### Results for point defects in crystals that contain scandium: gap between filled and empty levels and maximum atomic spin moment

In the table that follows, 8 point defects in crystals that contain scandium are listed together with their gap between filled and empty levels and maximum atomic spin moment. These values were not measured but calculated, with r2SCAN+rVV10 in the unnamed code. The crystal structures had been relaxed beforehand with PBE.

```json
[
  {"crystal": "YSc2Al2InN6", "crystal structure": "P1", "defect": "5.56% C", "gap between filled and empty levels (eV)": 0.90, "max. spin moment of an atom (μB)": 0.405},
  {"crystal": "Sc2Br3F3", "crystal structure": "–", "defect": "Se-doped, sheet, cell of 32 atoms", "gap between filled and empty levels (eV)": 1.12, "max. spin moment of an atom (μB)": 0.527},
  {"crystal": "ScTaO4", "crystal structure": "C2/c", "defect": "Sc vacancy, cell of 23 atoms", "gap between filled and empty levels (eV)": 0.00, "max. spin moment of an atom (μB)": 0.587},
  {"crystal": "YSc2In3N6", "crystal structure": "Cm", "defect": "In vacancy (site 2 of 3), cell of 23 atoms", "gap between filled and empty levels (eV)": 0.00, "max. spin moment of an atom (μB)": 0.354},
  {"crystal": "ScInN2", "crystal structure": "R-3m", "defect": "Fe-doped, cell of 32 atoms", "gap between filled and empty levels (eV)": 0.70, "max. spin moment of an atom (μB)": 3.769},
  {"crystal": "Sc2GaN3", "crystal structure": "P3m1", "defect": "Sc vacancy (site 3 of 4), cell of 35 atoms", "gap between filled and empty levels (eV)": 0.00, "max. spin moment of an atom (μB)": 0.624},
  {"crystal": "ScBiO3", "crystal structure": "R3c", "defect": "Mn-doped, cell of 30 atoms", "gap between filled and empty levels (eV)": 1.47, "max. spin moment of an atom (μB)": 3.280},
  {"crystal": "Sc4AlInN6", "crystal structure": "C2/m", "defect": "Cd-doped, cell of 24 atoms", "gap between filled and empty levels (eV)": 0.03, "max. spin moment of an atom (μB)": 0.186}
]
```

The maximum atomic spin moment and the gap between filled and empty levels did not show any clear connection here. Of all the crystals listed, Fe-doped ScInN2 had the largest maximum atomic spin moment and Cd-doped Sc4AlInN6 the smallest.